The table below lists the maximum zone-centre phonon frequency without LO shift, minimum optical phonon frequency and volume per atom of 7 crystals of space group P-6m2 that contain tellurium, all calculated with PBE+D3(BJ) in GPAW 26.7.0.

```
crystal    max. phonon at Γ, no LO shift (cm⁻¹)  min. optical phonon at Γ (cm⁻¹)  volume per atom (Å³)
WTeS                                        404                             29.7                20.435
MoTeSe                                      337                             31.4                21.724
Ga2TeS                                      316                             20.9                25.558
WMoTe2Se2                                   295                             28.8                21.809
GaTe                                        286                             20.6                29.796
WMoTe4                                      286                             29.9                24.022
GaCuTeSe                                    276                             21.5                24.516
```

Of all the crystals listed, GaTe has the largest volume per atom (29.796 Å³) and WTeS the smallest (20.435 Å³). If we compare the volume per atom with the minimum optical phonon frequency, the one generally rises as the other falls, though not in every case. The tendency does not always hold. For MoTeSe the volume per atom is 21.724 Å³, for WTeS it is 20.435 Å³. The minimum optical phonon frequency of MoTeSe is 31.4 cm⁻¹, which is higher than the 29.7 cm⁻¹ of WTeS. The mean volume per atom is 26.623 Å³ for the 3 crystals that contain gallium and 21.997 Å³ for all the others.